Calculations with PET-OMAD-S, carried out in UPET, yielded the bulk modulus and volume per atom of the 14 crystals of space group I-42m shown in the table.

| crystal | bulk modulus (GPa) | volume per atom (Å³) |
|---|---|---|
| K2AlInTe4 | 19 | 32.20 |
| In4SbAsP2 | 54 | 28.20 |
| Al4Sb3As | 54 | 27.43 |
| In4SbP3 | 57 | 27.40 |
| ZnCu2GeTe4 | 54 | 26.78 |
| NbCu3Te4 | 61 | 26.43 |
| Al4Ga4Sb6PN | 58 | 24.79 |
| Zn2InAgSe4 | 58 | 24.71 |
| Pt4Te3S | 91 | 24.16 |
| GaAl3As4 | 66 | 22.87 |
| Ag3PS4 | 64 | 20.83 |
| Cu2ZnSnS4 | 76 | 19.39 |
| ZnCu2GeS4 | 82 | 18.17 |
| Li4CuAg3S4 | 63 | 16.40 |

As a rule, crystals whose volume per atom is larger have a lower bulk modulus. An exception is formed by Pt4Te3S and Li4CuAg3S4: Pt4Te3S has the larger volume per atom (24.16 Å³ against 16.40 Å³), yet its bulk modulus is higher (91 GPa against 63 GPa). The mean bulk modulus is 75 GPa among the 5 crystals that contain sulfur and 53 GPa among the others. The bulk modulus ranges from 19 GPa for K2AlInTe4 to 91 GPa for Pt4Te3S.